Basal-plane product of resistivity and mean free path, basal-plane Drude plasma energy and volume per atom of crystals of two elements

For 11 crystals of two elements I computed the basal-plane product of resistivity and mean free path, basal-plane Drude plasma energy and volume per atom with PBE in VASP, and the results are collected in the table below. The mean atomic mass given in the table is derived from the formula alone.

```
crystal	structure	basal-plane product of resistivity and mean free path (×10⁻¹⁶ Ω m²)	basal-plane Drude plasma energy (eV)	volume per atom (Å³)	mean atomic mass (u)
AuSn	NiAs type	10.748	7.42	23.9	157.84
CdAu	NiAs type	13.222	6.85	23.1	154.69
AgSn2	R-3m	7.371	9.10	24.4	115.10
CdAg	P-3m1	10.146	7.74	19.8	110.14
AgRh	P4/nmm	7.989	5.09	15.9	105.39
Al3Pt2	P-3m1	14.392	5.90	16.3	94.22
AlAg	P4/nmm	6.612	9.13	17.0	67.43
LiZn5	P-62m	12.252	6.98	14.6	55.64
ZrP2	P6/mmm	5.995	8.57	16.5	51.06
Al3Ag	P4/mmm	6.556	10.09	16.8	47.20
LiAs	P4/mmm	6.624	10.80	16.3	40.93
```

Of all the entries, Al3Pt2 shows the largest basal-plane product of resistivity and mean free path (14.392 ×10⁻¹⁶ Ω m²) and ZrP2 the smallest (5.995 ×10⁻¹⁶ Ω m²). The basal-plane product of resistivity and mean free path and the basal-plane Drude plasma energy broadly run against each other here: where the first is larger, the second is usually lower. This does not hold for LiZn5 and AgRh: the basal-plane product of resistivity and mean free path of LiZn5 is larger (12.252 ×10⁻¹⁶ Ω m² compared with 7.989 ×10⁻¹⁶ Ω m²), but its basal-plane Drude plasma energy is higher, 6.98 eV against 5.09 eV. Averaged over the 5 entries that contain silver, the basal-plane product of resistivity and mean free path is 7.735 ×10⁻¹⁶ Ω m², while the remaining crystals average 10.539 ×10⁻¹⁶ Ω m².